For 7 point defects in crystals that contain carbon I ran PBEsol calculations in Quantum ESPRESSO. The table gives the resulting maximum gap near the Fermi level and distance to the site's neighbours.

\begin{tabular}{lrrrr}
\hline
crystal & crystal structure & defect & max. gap near the Fermi level (eV) & mean distance to neighbours (Å) \\
\hline
TiC & zinc blende & As-doped, cell of 32 atoms & 0.244 & 2.4433 \\
SnC & P6\_3mc & Sb-doped, cell of 32 atoms & 0.735 & 2.1658 \\
NiCO3 & R-3c & Cu-doped, cell of 40 atoms & 0.822 & 2.0947 \\
Mg2C3 & Pnnm & 16.7\% O & 0.794 & 1.9954 \\
SiC & Imm2 & 6.25\% N, −3\% biaxial strain in the (110) plane & 0.790 & 1.8766 \\
C & diamond & N-doped, cell of 54 atoms & 3.139 & 1.5810 \\
GeC3O8 & C2 & 12.5\% N & 2.932 & 1.4572 \\
\hline
\end{tabular}

Where the distance to the site's neighbours is larger, the maximum gap near the Fermi level is mostly smaller. Compare Cu-doped NiCO3 and SiC with 6.25% N. The distance to the site's neighbours of Cu-doped NiCO3 is larger (2.0947 Å against 1.8766 Å), but its maximum gap near the Fermi level, 0.822 eV, is larger than that of SiC with 6.25% N, 0.790 eV. Of all entries, As-doped TiC has the largest distance to the site's neighbours (2.4433 Å) and GeC3O8 with 12.5% N the smallest (1.4572 Å).